**Results for films with (110) faces: ionisation energy and minimum direct gap**

Below are the ionisation energy and minimum direct gap of 7 films with (110) faces. They were calculated with GPAW 26.7.0, using RPBE+D3. These calculations started from structures that had already been relaxed with PBEsol.

| crystal | crystal structure | film | ionisation energy (eV) | minimum direct gap (eV) |
|---|---|---|---|---|
| InAs(110) | zinc blende | 8.6 Å | 4.8 | 0.94 |
| BaTe(110) | rock salt | 19.7 Å | 3.9 | 1.39 |
| In2SbP(110) | – | 8 Å, Sb at the surface | 4.1 | 0.79 |
| Rb3I2Br(110) | P4/mmm | 12.1 Å | 5.0 | 3.48 |
| MgO(110) | rock salt | 13.4 Å | 4.5 | 2.17 |
| SiO2(110) | I-42d | 8.8 Å | 7.8 | 4.34 |
| AlSb(110) | zinc blende | 4.4 Å | 5.1 | 1.60 |

At 7.8 eV, SiO2(110) showed the highest ionisation energy of the table. BaTe(110) showed the lowest ionisation energy, at 3.9 eV. As a tendency, the ionisation energy was higher for crystals with a larger minimum direct gap. Against this tendency, the ionisation energy of BaTe(110) (3.9 eV) was lower than that of InAs(110) (4.8 eV), even though its minimum direct gap was larger (1.39 eV against 0.94 eV).